# Crystals of space group Pm: estimated Vickers hardness, formation energy and Poisson's ratio

We ran PET-MAD-S 1.6 calculations in UPET on 10 crystals of space group Pm, and what you see in the table are the resulting estimated Vickers hardness, formation energy and Poisson's ratio.

| crystal | estimated Vickers hardness (GPa) | formation energy (eV/atom) | Poisson's ratio |
|---|---|---|---|
| In8Sb3As5 | 3.4 | −0.3047 | 0.31 |
| Al2In8Sb3AsP6 | 4.0 | −0.3072 | 0.30 |
| In8Sb3P5 | 3.8 | −0.2689 | 0.30 |
| Al2GaIn5Sb2As6 | 4.2 | −0.3519 | 0.29 |
| Al3Ga2In5Sb6As4 | 3.9 | −0.2999 | 0.28 |
| Si2SnN4 | 12.1 | −0.6250 | 0.28 |
| Ga4In4Sb7As | 3.7 | −0.2165 | 0.27 |
| Al5InSbAs5 | 5.2 | −0.4912 | 0.26 |
| Al5InAs6 | 5.5 | −0.5669 | 0.26 |
| Al4GaInN6 | 16.7 | −1.1764 | 0.26 |

The formation energy spans from −1.1764 eV/atom for Al4GaInN6 up to −0.2165 eV/atom for Ga4In4Sb7As. If you sort by formation energy, the estimated Vickers hardness mostly goes down, so a higher formation energy tends to come with a lower estimated Vickers hardness. Not every crystal fits, though. In8Sb3P5 has a formation energy of −0.2689 eV/atom against −0.3047 eV/atom for In8Sb3As5, but its estimated Vickers hardness, at 3.8 GPa, is higher than the 3.4 GPa of In8Sb3As5. Take the 7 crystals that contain antimony. Their mean formation energy is −0.3200 eV/atom. For the remaining crystals it's −0.7894 eV/atom.